In the table I have put together the maximum atomic spin moment and gap between filled and empty levels of 10 point defects in crystals that contain oxygen. I calculated every value myself in the unnamed plane-wave code at the HSEsol level. The crystal structures used here had already been relaxed with r2SCAN.

| crystal | crystal structure | defect | max. spin moment of an atom (μB) | gap between filled and empty levels (eV) |
|---|---|---|---|---|
| KCrO2 | C2/m | H interstitial, cell of 33 atoms | 2.689 | 2.780 |
| Zr2HfTiO8 | I-42m | Nb-doped, cell of 60 atoms | 0.546 | 2.284 |
| ZrTi3O8 | P2 | Ti vacancy (site 1 of 3), cell of 23 atoms | 0.799 | 1.633 |
| K2CO3 | C2/c | 12.5% B | 0.231 | 1.558 |
| Na2CO3 | C2/m | 12.5% B | 0.277 | 1.442 |
| La4Zr3HfO14 | R-3m | H-doped, cell of 44 atoms | 0.087 | 1.308 |
| In2O3 | R-3c | As-doped, cell of 40 atoms | 0.390 | 1.016 |
| In2Ge2O7 | Fd-3m | Bi-doped, cell of 44 atoms | 0.184 | 0.492 |
| LaYO3 | P-3m1 | Sr-doped, cell of 30 atoms | 0.192 | 0.000 |
| Sc3GaO6 | R-3 | Cd-doped, cell of 40 atoms | 0.115 | 0.000 |

As far as I can see, the maximum atomic spin moment tends to be larger where the gap between filled and empty levels is larger, with some exceptions. An example that breaks the pattern is H-doped La4Zr3HfO14 compared with Sr-doped LaYO3. Its gap between filled and empty levels (1.308 eV) is larger than that of Sr-doped LaYO3 (0.000 eV), and still its maximum atomic spin moment (0.087 μB) is smaller than the 0.192 μB of Sr-doped LaYO3.